## The outward shift of the neighbours, maximum shift of a host atom and gap between filled and empty levels of selenium vacancies

Using VASP at the PBEsol level, we calculated the outward shift of the neighbours, maximum shift of a host atom and gap between filled and empty levels of 15 selenium vacancies. The table summarizes the results.

| crystal | crystal structure | defect | mean outward shift of neighbours (Å) | max. shift of a host atom (Å) | gap between filled and empty levels (eV) |
|---|---|---|---|---|---|
| NbSe2 | – | Se vacancy, sheet, cell of 35 atoms | 0.42 | 0.45 | 0.00 |
| Sn4Se3S5 | R3m | Se vacancy, cell of 23 atoms | 0.06 | 0.58 | 0.00 |
| ZrHfSe4 | I-4m2 | Se vacancy (next to 1 Hf and 2 Zr), cell of 29 atoms | 0.34 | 0.40 | 0.00 |
| ZnHg4Se5 | R3m | Se vacancy (site 2 of 5), cell of 29 atoms | −0.17 | 1.94 | 0.00 |
| Hg4Te3Se | P-43m | Se vacancy, cell of 31 atoms | −0.21 | 2.82 | 0.02 |
| CdHgTeSe | P3m1 | Se vacancy, cell of 35 atoms | −0.15 | 1.82 | 0.09 |
| ZnSe2 | Pa-3 | Se vacancy, cell of 23 atoms | 0.07 | 0.26 | 0.74 |
| CdSbSe3 | – | Se vacancy, sheet, cell of 29 atoms | −0.24 | 0.80 | 0.78 |
| Ga2In4Se5S | – | Se vacancy (site 4 of 5), sheet, cell of 35 atoms | −0.26 | 0.40 | 0.88 |
| MgCd2SeS2 | Cm | Se vacancy, −2.4% biaxial strain in the (11-20) plane, cell of 23 atoms | −0.33 | 0.60 | 1.22 |
| Zn3SeS2 | P3m1 | Se vacancy, cell of 23 atoms | −0.25 | 0.46 | 1.24 |
| MgZn3CdSe5 | Imm2 | Se vacancy (site 5 of 5), cell of 29 atoms | −0.05 | 0.79 | 1.38 |
| Zn2SeS | R3m | Se vacancy (site 1 of 2), cell of 31 atoms | −0.17 | 0.69 | 1.42 |
| Al2Se3 | Cc | Se vacancy (site 1 of 3), cell of 29 atoms | −0.39 | 0.51 | 1.84 |
| BeSe | wurtzite | Se vacancy, −3% biaxial strain in the (0001) plane, cell of 35 atoms | −0.25 | 0.30 | 2.29 |

A larger outward shift of the neighbours mostly goes with a smaller gap between filled and empty levels. The trend does not hold for the Se vacancy in ZnSe2 and the Se vacancy in ZnHg4Se5. Although the outward shift of the neighbours of the Se vacancy in ZnSe2 is larger (0.07 Å versus −0.17 Å), its gap between filled and empty levels, 0.74 eV, is larger than that of the Se vacancy in ZnHg4Se5, 0.00 eV. A further exception is the Se vacancy in MgZn3CdSe5: its outward shift of the neighbours is larger than that of the Se vacancy in Hg4Te3Se (−0.05 Å against −0.21 Å), yet its gap between filled and empty levels is larger (1.38 eV against 0.02 eV). Crystals that contain mercury, 3 in number, average 0.04 eV in gap between filled and empty levels, while the rest average 0.98 eV.